### Calculated outward shift of the neighbours, maximum shift of a host atom and maximum gap near the Fermi level of point defects in crystals that contain tellurium

For 9 point defects in crystals that contain tellurium, we calculated the outward shift of the neighbours, maximum shift of a host atom and maximum gap near the Fermi level with PBE, using GPAW 26.7.0. The results are collected in the table below.

```
crystal,crystal structure,defect,mean outward shift of neighbours (Å),max. shift of a host atom (Å),max. gap near the Fermi level (eV)
ZnCd2Te3,P3m1,"Te vacancy (next to 4 Cd), cell of 23 atoms",-0.10,1.248,0.896
Zn2TeS,P-4m2,"Te vacancy, cell of 31 atoms",-0.12,0.802,1.275
Ge7Te4SeS2,Cm,"Ge vacancy (site 6 of 7), cell of 41 atoms",0.08,0.413,0.479
AsPTe3,–,"Te-on-P antisite, sheet, cell of 30 atoms",0.22,0.301,0.390
Cd3TeSeS,P3m1,"Cd vacancy (next to 3 Se and 1 Te), cell of 23 atoms",-0.18,0.281,0.596
Zn4Te3Se,R3m,"Zn vacancy (site 1 of 4), cell of 31 atoms",-0.17,0.243,0.702
GeSb2Te4,–,"Sb-on-Te antisite (next to 3 Ge and 3 Sb), sheet, cell of 28 atoms",-0.06,0.163,0.486
Bi2TeSe2,–,"Te vacancy, sheet, cell of 34 atoms",-0.10,0.152,0.526
Bi2Te2Se,–,"Bi-on-Te antisite, sheet, cell of 35 atoms",-0.09,0.094,0.732
```

At the top end of the maximum gap near the Fermi level values sits the Te vacancy in Zn2TeS with 1.275 eV. At the bottom end is the Te-on-P antisite in AsPTe3 with 0.390 eV. As a rule, though not a strict one, the maximum gap near the Fermi level decreases as the outward shift of the neighbours increases. One departure concerns the Te vacancy in ZnCd2Te3 and the Cd vacancy in Cd3TeSeS. With -0.10 Å, the Te vacancy in ZnCd2Te3 has a larger outward shift of the neighbours than the Cd vacancy in Cd3TeSeS with -0.18 Å, but its maximum gap near the Fermi level is larger: 0.896 eV compared with 0.596 eV. Of the crystals listed, 3 contain zinc. Their maximum gap near the Fermi level averages 0.958 eV, against 0.535 eV for the remaining ones.